### Band gap, ionisation energy and electron affinity in films with (11-20) faces that contain oxygen

Calculations with WC in SIESTA 5.4.2 gave the band gap, ionisation energy and electron affinity of 8 films with (11-20) faces that contain oxygen. The table shows the results. All structures were first relaxed with PBE. The calculations here used those structures.

```
crystal,crystal structure,film,band gap (eV),ionisation energy (eV),electron affinity (eV)
MgZn2HgO4(11-20),P3m1,6.7 Å,1.1,5.356,4.25
LaYO3(11-20),P3m1,7.6 Å,3.4,4.028,0.66
Mg3ZnO4(11-20),P3m1,8.2 Å,2.4,5.327,2.97
LiNbO3(11-20),R3c,10.4 Å,3.0,6.634,3.60
MgZnO2(11-20),P3m1,6.6 Å,2.3,5.622,3.30
Li2TaNbO6(11-20),R-3,10.4 Å,3.1,6.773,3.67
La2LuYO6(11-20),P3m1,3.8 Å,3.1,4.152,1.02
KCaCO3F(11-20),P-6m2,7.7 Å,4.2,5.418,1.20
```

The electron affinity is largest for MgZn2HgO4(11-20), at 4.25 eV. It is smallest for LaYO3(11-20), at 0.66 eV. In most cases, a higher ionisation energy comes with a larger electron affinity. An exception is LiNbO3(11-20). Its ionisation energy of 6.634 eV is higher than the 5.356 eV of MgZn2HgO4(11-20). Its electron affinity of 3.60 eV is smaller than the 4.25 eV of MgZn2HgO4(11-20). Compare Mg3ZnO4(11-20) and KCaCO3F(11-20). Their ionisation energy is almost equal, at 5.327 eV and 5.418 eV. Their electron affinity differs, at 2.97 eV and 1.20 eV. The mean electron affinity is 3.51 eV for the 3 crystals that contain zinc. It is 2.03 eV for the remaining ones.